# Bulk modulus and elastic constant C13 computed for crystals that contain barium

Here are 11 crystals that contain barium. For each I give the bulk modulus and elastic constant C13 as I calculated them at the PBEsol level with VASP.

| crystal | structure | bulk modulus (GPa) | C13 (GPa) |
|---|---|---|---|
| BaLi4Se2I2 | P4/mmm | 23.5 | 13 |
| BaTe2S | P-42_1m | 29.5 | 21 |
| BaCaLi2Sb2 | P-3m1 | 36.6 | 19 |
| Ba4As2O | I4/mmm | 43.0 | 23 |
| BaAuAs | P-6m2 | 59.8 | 28 |
| BaPdTe | I4_1md | 60.4 | 44 |
| BaAgSF | P4/nmm | 61.9 | 48 |
| BaHfN2 | P4/nmm | 115.1 | 78 |
| BaTaNO2 | P4mm | 150.5 | 95 |
| Ba2ZrSnO6 | P4/mmm | 157.0 | 86 |
| Ba2TaGaO6 | P4/mmm | 160.6 | 100 |

There is a loose tendency for crystals with a higher elastic constant C13 to have a higher bulk modulus too. Compare BaTe2S with BaCaLi2Sb2. The elastic constant C13 of BaTe2S is 21 GPa, that of BaCaLi2Sb2 19 GPa, but the bulk modulus of BaTe2S, 29.5 GPa, is lower than that of BaCaLi2Sb2, 36.6 GPa. Among the 4 crystals that contain oxygen, the mean bulk modulus is 127.8 GPa, compared with 55.3 GPa for the remaining ones.